Consider the following 14 crystals that contain palladium. Their densities of states near the Fermi level were calculated using FLEUR at the PBE level, and the results are given in the table. The crystal structures had been relaxed beforehand with PBEsol. Unlike the other columns, the mean atomic mass needs no calculation beyond the formula itself.

```
crystal             DOS within 0.2 eV of the Fermi level (states/eV per atom)  mean atomic mass (u)
LaPd2Ge2 (I4/mmm)                                                       0.551                 99.40
MnPdTe2 (P-3m1)                                                         0.508                104.14
InNiPdSn (P3m1)                                                         0.511                 99.66
PdSn4 (Ccce)                                                            0.329                116.25
NiPd (WC type)                                                          1.933                 82.56
PdSn (CsCl type)                                                        0.448                112.56
InNiPd (P4/nmm)                                                         0.564                 93.31
CoPd (P-3m1)                                                            0.803                 82.68
LaCdCuPd (F-43m)                                                        0.531                105.32
Ni3Pd2RuSi3 (Amm2)                                                      0.469                 63.80
AuPd2Ge (Heusler)                                                       0.570                120.61
FePdB2 (Imma)                                                           0.475                 45.97
Fe3PdIr3 (R3)                                                           1.223                121.52
CoPd (WC type)                                                          0.996                 82.68
```

The density of states near the Fermi level is highest for NiPd (1.933 states/eV per atom) and lowest for PdSn4 (0.329 states/eV per atom). In this table there is no clear relation between the density of states near the Fermi level and the mean atomic mass.